## Data for crystals of space group R3m that contain nitrogen: calculated volume per atom, density of states near the Fermi level and density

This table collects calculated volume per atom, density of states near the Fermi level and density for 12 crystals of space group R3m that contain nitrogen. The method throughout is r2SCAN, and the program is VASP.

| crystal | volume per atom (Å³) | DOS within 0.2 eV of the Fermi level (states/eV per atom) | density (g/cm³) |
|---|---|---|---|
| B2SbN | 12.204 | 0.17 | 5.4 |
| HfV4CN4 | 9.346 | 0.65 | 8.0 |
| Ga2In2As3N | 22.220 | 0.08 | 5.7 |
| HfMoCN | 11.092 | 0.37 | 11.2 |
| Zr3HfCN3 | 12.192 | 0.29 | 8.6 |
| NbVCN | 10.136 | 0.42 | 7.0 |
| Hf2Ti2CN3 | 10.777 | 0.35 | 9.8 |
| In5Sb4N | 31.176 | 0.14 | 5.7 |
| Al4PN3 | 12.397 | 0.09 | 3.0 |
| TiWCN | 10.094 | 0.32 | 10.6 |
| In4Sb2PN | 27.474 | 0.13 | 5.6 |
| VWCN | 9.809 | 0.42 | 11.0 |

The density of states near the Fermi level and the volume per atom tend to run in opposite directions here. Where the density of states near the Fermi level is higher, the volume per atom is mostly smaller. Compare HfMoCN with TiWCN: the density of states near the Fermi level of HfMoCN is higher (0.37 states/eV per atom against 0.32 states/eV per atom), while its volume per atom is larger (11.092 Å³ against 10.094 Å³). This runs against the tendency. Among these crystals the density of states near the Fermi level is highest for HfV4CN4 and lowest for Ga2In2As3N, with values of 0.65 states/eV per atom and 0.08 states/eV per atom. A mean density of states near the Fermi level of 0.50 states/eV per atom is found for the 3 crystals that contain vanadium, against 0.22 states/eV per atom for all other crystals in the table.